# Surface energy and mean nearest-neighbour distance, computed for films that contain zinc

We calculated surface energy and mean nearest-neighbour distance for 6 films that contain zinc with PET-MAD-S 1.6+D3(BJ), using UPET 0.3.1, and put the results in the table below.

| crystal | crystal structure | film | surface energy (J/m²) | mean nearest-neighbour distance (Å) |
|---|---|---|---|---|
| Sr4MgZnN4(100) | Cmmm | 8.1 Å | 0.685 | 2.15 |
| ZnSnAsP(010) | Cc | 8.1 Å | 0.877 | 2.41 |
| Na4ZnCdS4(001) | I222 | 5.4 Å | 0.453 | 2.57 |
| Zn4TeSeS2(010) | Cm | 4.0 Å | 0.468 | 2.31 |
| ZnCdSeS(010) | Pmc2_1 | 21.1 Å | 0.559 | 2.41 |
| ZnSiN2(11-20) | P3m1 | 7.6 Å | 1.494 | 1.75 |

The range of mean nearest-neighbour distance runs from 1.75 Å for ZnSiN2(11-20) up to 2.57 Å for Na4ZnCdS4(001). Crystals with a higher surface energy mostly have a smaller mean nearest-neighbour distance. ZnSnAsP(010) and Zn4TeSeS2(010) don't follow the trend. The surface energy of ZnSnAsP(010) is 0.877 J/m², that of Zn4TeSeS2(010) 0.468 J/m², yet ZnSnAsP(010) has the larger mean nearest-neighbour distance: 2.41 Å against 2.31 Å.